**Films with (010) faces that contain silicon and their density of states near the Fermi level and work function**

For 7 films with (010) faces that contain silicon, the density of states near the Fermi level and work function were obtained from RPBE calculations carried out with GPAW, and the results are collected in the following table. All calculations start from geometries that had been relaxed with PBEsol.

\begin{tabular}{lrrrr}
\hline
crystal & crystal structure & film & DOS within 0.2 eV of the Fermi level (states/eV per atom) & work function (eV) \\
\hline
PdPtSi2(010) & Pmn2\_1 & 16.7 Å & 0.4 & 4.77 \\
TiSi2(010) & Fddd & 10.2 Å & 0.5 & 4.51 \\
TiWSi4(010) & Amm2 & 10.0 Å & 0.6 & 4.45 \\
WMo2Si6(010) & Immm & 7.8 Å & 0.5 & 4.38 \\
WMoSi4(010) & Cmmm & 11.7 Å & 0.4 & 4.37 \\
ZrTiSi4(010) & Amm2 & 3.6 Å & 0.9 & 4.21 \\
MgSi(010) & P-1 & 5.8 Å & 0.3 & 3.16 \\
\hline
\end{tabular}

Knowing the density of states near the Fermi level of a crystal in the table gives little indication of its work function. The density of states near the Fermi level is highest for ZrTiSi4(010), with 0.9 states/eV per atom, and lowest for MgSi(010), with 0.3 states/eV per atom. Averaged over the 3 crystals that contain titanium, the density of states near the Fermi level is 0.7 states/eV per atom. For the remaining crystals the average is 0.4 states/eV per atom.